Listed: density of states near the Fermi level, surface energy and work function of 6 films that contain aluminium, computed with PBE in GPAW.

| crystal | crystal structure | film | DOS within 0.2 eV of the Fermi level (states/eV per atom) | surface energy (J/m²) | work function (eV) |
|---|---|---|---|---|---|
| NbAlRu2(110) | Heusler | 6.6 Å | 0.80 | 2.51 | 4.5 |
| AlNiCu(11-20) | P3m1 | 6.7 Å | 0.80 | 1.45 | 4.4 |
| Al4W(110) | I4/m | 4.6 Å | 0.79 | 1.61 | 3.9 |
| AlNi(10-10) | R-3m | 5.5 Å | 0.74 | 1.63 | 4.3 |
| AlWBi(100) | I4mm | 5.3 Å | 0.70 | 1.03 | 3.9 |
| HfAl(11-20) | WC type | 10.7 Å | 0.64 | 1.39 | 3.3 |

The largest work function is found for NbAlRu2(110) (4.5 eV), the smallest for HfAl(11-20) (3.3 eV). A larger work function mostly goes with a higher density of states near the Fermi level here. The trend is not followed by AlNi(10-10) and Al4W(110). The work function of AlNi(10-10) is larger (4.3 eV, against 3.9 eV for Al4W(110)), while the density of states near the Fermi level of AlNi(10-10), at 0.74 states/eV per atom, is lower than the 0.79 states/eV per atom of Al4W(110).